Table of lattice parameters a for crystals with the fluorite structure

With PET-MAD-S 1.6+D3(BJ) in UPET, we calculate the lattice parameters a of 6 crystals with the fluorite structure and list them below. The formula fixes the mean atomic mass, so no calculation enters it.

```
crystal  a (Å)  mean atomic mass (u)
BaBr2     7.67                    99
BaCl2     7.30                    69
BaF2      6.17                    58
SrCl2     6.95                    53
ZrO2      5.07                    41
SiO2      4.52                    20
```

- Where the lattice parameter a is larger, the mean atomic mass tends to be higher too.
- SrCl2 and BaF2 break the tendency. The lattice parameter a is larger for SrCl2 (6.95 Å, against 6.17 Å), while the mean atomic mass is lower for SrCl2 (53 u, against 58 u).
- On average, the lattice parameter a is 7.05 Å for the 3 crystals that contain barium and 5.51 Å for the others.
- We follow one element down its group in BaF2 6.17 Å, BaCl2 7.30 Å, BaBr2 7.67 Å. The lattice parameter a rises at every step.